Below are the defect formation energy and maximum shift of a host atom for 17 point defects in crystals that contain indium, calculated with MACE-MPA-0 as implemented in MACE 0.3.16.

| crystal | crystal structure | defect | defect formation energy (eV) | max. shift of a host atom (Å) |
|---|---|---|---|---|
| Ga5In3Sb8 | Pm | Ga vacancy (site 3 of 5), cell of 31 atoms | 1.26 | 0.344 |
| AlIn3P4 | P-43m | Li interstitial, cell of 33 atoms | −0.41 | 0.085 |
| AlGa4InSb6 | P3m1 | Sb-on-Ga antisite (site 4 of 4), cell of 36 atoms | 1.01 | 0.222 |
| GaIn2As3 | Cm | In vacancy (site 3 of 4), cell of 35 atoms | 2.02 | 0.370 |
| In7Sb2As5 | Immm | As vacancy (site 1 of 3), cell of 27 atoms | 0.06 | 0.288 |
| Nb15In | Pm-3m | Nb vacancy (site 4 of 4), cell of 31 atoms | 2.60 | 0.115 |
| Al5GaInAs7 | Cm | As vacancy (site 3 of 7), cell of 27 atoms | 2.27 | 0.629 |
| Ga2In3AsP4 | R3m | Ga vacancy (next to 4 P), cell of 29 atoms | 2.92 | 0.268 |
| In2Ge2O7 | Fd-3m | O interstitial, cell of 45 atoms | 2.01 | 0.941 |
| AlIn2As2P | Imm2 | Al interstitial, cell of 31 atoms | 2.07 | 0.136 |
| AlGa2In3As6 | P3m1 | In vacancy (site 3 of 3), cell of 35 atoms | 2.41 | 0.466 |
| GaIn3As4 | P-43m | In-on-As antisite, cell of 32 atoms | 1.47 | 0.148 |
| YIn2N3 | P-3m1 | Y vacancy, cell of 23 atoms | 6.38 | 0.125 |
| InAuO2 | R-3m | Au interstitial, cell of 29 atoms | 2.37 | 1.247 |
| Zn2InCuSe4 | I-42m | In vacancy, cell of 31 atoms | 2.72 | 0.139 |
| Sc4InN5 | R-3m | N vacancy (site 1 of 3), cell of 29 atoms | 3.64 | 0.141 |
| Ga4InN5 | R3m | Ga vacancy (site 4 of 4), cell of 29 atoms | 6.64 | 0.322 |

There is no obvious connection between the maximum shift of a host atom and the defect formation energy across these crystals. The defect formation energy spans from −0.41 eV for the Li interstitial in AlIn3P4 up to 6.64 eV for the Ga vacancy in Ga4InN5. The defect energies are for neutral defects, with atoms exchanged with the pure elements.